**Computed electron affinity, surface energy and ionisation energy across films with (110) faces**

For each of 7 films with (110) faces, the table gives the electron affinity, surface energy and ionisation energy as calculated with PBE in VASP 6.6.1.

| crystal | crystal structure | film | electron affinity (eV) | surface energy (J/m²) | ionisation energy (eV) |
|---|---|---|---|---|---|
| Ga2O3(110) | C2/m | 6.0 Å | 4.994 | 1.0 | 7.239 |
| GeSe2(110) | I-42d | 10.7 Å | 4.700 | 0.4 | 6.113 |
| CdS(110) | zinc blende | 18.8 Å | 4.634 | 0.4 | 5.981 |
| InAgS2(110) | I-42d | 8.4 Å | 4.644 | 0.3 | 5.846 |
| KI(110) | CsCl type | 9.2 Å | 2.013 | 0.1 | 4.984 |
| Si3GeC2(110) | C222_1 | 4.6 Å | 4.181 | 1.1 | 4.209 |
| TiC(110) | zinc blende | 8.4 Å | 3.343 | 1.9 | 3.443 |

Values of ionisation energy range from 3.443 eV for TiC(110) to 7.239 eV for Ga2O3(110). The ionisation energy and the electron affinity broadly move together: crystals with a higher ionisation energy generally have a larger electron affinity. CdS(110) and InAgS2(110) run against this: CdS(110) has the higher ionisation energy (5.981 eV against 5.846 eV), yet its electron affinity is smaller, 4.634 eV against 4.644 eV.